## Mean nearest-neighbour distance, maximum zone-centre phonon frequency without LO shift and Young's modulus of crystals that contain aluminium

For 18 crystals that contain aluminium, the table reports the mean nearest-neighbour distance, maximum zone-centre phonon frequency without LO shift and Young's modulus. These are calculated values: UPET was used with PET-MAD-S 1.6 throughout.

```
crystal       structure  mean nearest-neighbour distance (Å)  max. phonon at Γ, no LO shift (cm⁻¹)  Young's modulus (GPa)
CsAlH4             Pnma                                 1.87                                  1804                  11.53
ZrAlB4             Pmmm                                 2.00                                   869                 266.70
Al2GaF9           P-3m1                                 1.81                                   764                 184.02
AlB4As5             R3m                                 2.10                                   673                 207.71
AlIn2AsN2          Imm2                                 2.08                                   661                 119.84
Hf4Al2CN          P-3m1                                 2.42                                   612                 272.93
Al2Ga2B3As7       I-4m2                                 2.25                                   599                 151.03
AlGaBSb3           P3m1                                 2.47                                   546                  90.74
ZrAlAg             Imma                                 2.81                                   380                 167.54
Al2Ga3Sb3As2        R3m                                 2.55                                   362                  86.34
AlCd2AgSe4        I-42m                                 2.49                                   342                  44.64
Ti2AlGa            Pmmm                                 2.78                                   334                 169.87
AlIn4Sb3As2          Cm                                 2.63                                   331                  60.06
Mg2AlPd           F-43m                                 2.78                                   325                  88.68
InAlSb2           P-4m2                                 2.72                                   307                  58.17
Zn2Al3             Immm                                 2.79                                   293                  77.18
AlCuPt2           I-4m2                                 2.64                                   239                 130.63
AlIn3Sb3As         Pmmm                                 2.87                                   211                  69.46
```

Of all crystals in the table, CsAlH4 has the highest maximum zone-centre phonon frequency without LO shift (1804 cm⁻¹) and AlIn3Sb3As the lowest (211 cm⁻¹). The maximum zone-centre phonon frequency without LO shift and the mean nearest-neighbour distance tend to run in opposite directions here: a higher maximum zone-centre phonon frequency without LO shift usually comes with a smaller mean nearest-neighbour distance. Not every pair follows the trend. ZrAlAg, whose maximum zone-centre phonon frequency without LO shift is higher than that of AlCuPt2 (380 cm⁻¹ versus 239 cm⁻¹), has a mean nearest-neighbour distance of 2.81 Å, which is larger than the 2.64 Å found for AlCuPt2.